The following table reports calculated values of the minimum direct gap and effective electron mass for 16 crystals of two elements, obtained at the GLLB-SC level in GPAW 26.7.0. The structures had been optimised beforehand with r2SCAN, a different method from that of the present calculations.

```
crystal     structure  minimum direct gap (eV)  electron mass (mₑ)
OsSb2            Pnnm                    0.956               0.641
SnC       zinc blende                    1.116               0.077
TaN            I4_1md                    1.325               0.512
HgTe           P3_121                    1.331               0.455
HgTe           P3_221                    1.341               0.455
Sn3N4            P31c                    1.438               0.142
Si9Pb             I-4                    1.465               0.271
MgTe2            Pa-3                    1.998               0.533
Cu2Se           Pn-3m                    3.262               0.291
Ge3N4           Fd-3m                    3.578               0.205
SiS2           P6_222                    3.634               0.351
Rb2Se    antifluorite                    5.289               0.398
K2S      antifluorite                    6.190               0.456
CsI         CsCl type                    7.044               0.320
MgO          P4_2/mnm                    7.144               0.448
SiO2           P6_422                    9.982               0.565
```

SnC has the smallest effective electron mass in the table, 0.077 mₑ, whereas that of OsSb2, 0.641 mₑ, is the largest. The minimum direct gaps do not follow the effective electron masses in any recognisable way across these crystals.